The minimum direct gap and effective electron mass of 6 crystals that contain zinc were calculated with vdW-DF2 by means of SIESTA. The values are reported in the table below. All calculations were performed on structures that had been relaxed with PBE beforehand. It should be borne in mind that the mean atomic mass is determined by the chemical formula alone and was not calculated.

| crystal | structure | minimum direct gap (eV) | electron mass (mₑ) | mean atomic mass (u) |
|---|---|---|---|---|
| Zn3CdO4 | Amm2 | 0.4 | 0.1 | 46.57 |
| MgZn3O4 | P-43m | 1.6 | 0.2 | 35.56 |
| Zn3Sb2O8 | C2/c | 1.5 | 0.3 | 43.67 |
| Zn3As2O8 | C2/c | 2.2 | 0.3 | 36.46 |
| Zn3P2O8 | C2/c | 3.4 | 0.4 | 29.70 |
| Ba2ZnB6O12 | R-3 | 5.3 | 0.5 | 28.42 |

The effective electron mass and the minimum direct gap are broadly related in the same sense, a larger effective electron mass usually going with a larger minimum direct gap. An exception is provided by Zn3Sb2O8 and MgZn3O4. The effective electron mass is larger for Zn3Sb2O8, at 0.3 mₑ compared with 0.2 mₑ, yet the minimum direct gap of Zn3Sb2O8 is smaller, at 1.5 eV compared with 1.6 eV. Among the crystals listed, Ba2ZnB6O12 has the largest effective electron mass, at 0.5 mₑ, whereas the smallest effective electron mass, 0.1 mₑ, belongs to Zn3CdO4.